Table of crystals of space group R-3m that contain oxygen with maximum atomic spin moments

Below are 9 crystals of space group R-3m that contain oxygen. The columns give their maximum atomic spin moments. These values come from LDA calculations in CP2K. A separate relaxation with PBEsol gave the crystal structures. The mean atomic mass is not a calculated result. It follows from the formula.

| crystal | mean atomic mass (u) | max. spin moment of an atom (μB) |
|---|---|---|
| MnO | 35.5 | 4.5 |
| Ti2Mn3NiO8 | 31.9 | 4.5 |
| FeO | 35.9 | 3.4 |
| NaCrO2 | 26.7 | 3.0 |
| CoO | 37.5 | 2.3 |
| NaVO2 | 26.5 | 2.0 |
| NiO | 37.3 | 1.2 |
| Ni3Ag2SbO8 | 45.8 | 0.7 |
| NaNiO2 | 28.4 | 0.7 |

The 4 crystals that contain nickel have a mean maximum atomic spin moment of 1.8 μB. The remaining crystals average 3.0 μB. In this table, the maximum atomic spin moment and the mean atomic mass show no clear relation.